Calculations with PBEsol in VASP gave the lattice parameter a, formation energy and band gap of 7 crystals of space group P6_3/mcm that contain gallium, which are collected in the table below. The mean atomic mass given in the table was not a result of the calculations but followed from the chemical formula.

<table>
<tr><th>crystal</th><th>mean atomic mass (u)</th><th>a (Å)</th><th>formation energy (eV/atom)</th><th>band gap (eV)</th></tr>
<tr><td>Sr6GaP5</td><td>62.5</td><td>7.5921</td><td>-1.02</td><td>0.7</td></tr>
<tr><td>Sr6GaAs5</td><td>80.8</td><td>7.7653</td><td>-1.03</td><td>0.5</td></tr>
<tr><td>Hf5Ga3</td><td>137.7</td><td>7.9074</td><td>-0.48</td><td>0.0</td></tr>
<tr><td>Sr6GaN5</td><td>55.5</td><td>6.6303</td><td>-0.71</td><td>0.2</td></tr>
<tr><td>Hf5GaSn3</td><td>146.5</td><td>8.5319</td><td>-0.56</td><td>0.0</td></tr>
<tr><td>Sc5Ga3</td><td>54.2</td><td>8.0163</td><td>-0.54</td><td>0.0</td></tr>
<tr><td>Y5Ga3</td><td>81.7</td><td>8.4946</td><td>-0.52</td><td>0.0</td></tr>
</table>

On the whole, where the band gap was larger, the lattice parameter a was smaller. Compared with Sr6GaN5, Sr6GaP5 had a larger band gap, 0.7 eV against 0.2 eV, and yet a larger lattice parameter a, 7.5921 Å against 6.6303 Å, contrary to the tendency.